# Maximum atomic spin moment and lattice parameter a of crystals of space group R3 that contain oxygen

The table below collects the maximum atomic spin moment and lattice parameter a for 7 crystals of space group R3 that contain oxygen, computed with PBEsol in VASP 6.6.1.

| crystal | max. spin moment of an atom (μB) | a (Å) |
|---|---|---|
| Mn3SO6 | 4.38 | 5.10 |
| Mn3TeO6 | 4.34 | 5.31 |
| Mn3SeO6 | 4.33 | 5.18 |
| GaFe3O6 | 3.75 | 4.90 |
| ScMnFeBiO6 | 3.49 | 5.40 |
| TiGa3O6 | 0.76 | 5.06 |
| ZnCuSn2O6 | 0.62 | 5.27 |

As for lattice parameter a and maximum atomic spin moment, I can't see a clear link between them in these numbers. There is no simple group trend here. Moving one element down its column of the periodic table, the maximum atomic spin moment changes direction along the way: Mn3SO6 4.38 μB, Mn3SeO6 4.33 μB, Mn3TeO6 4.34 μB.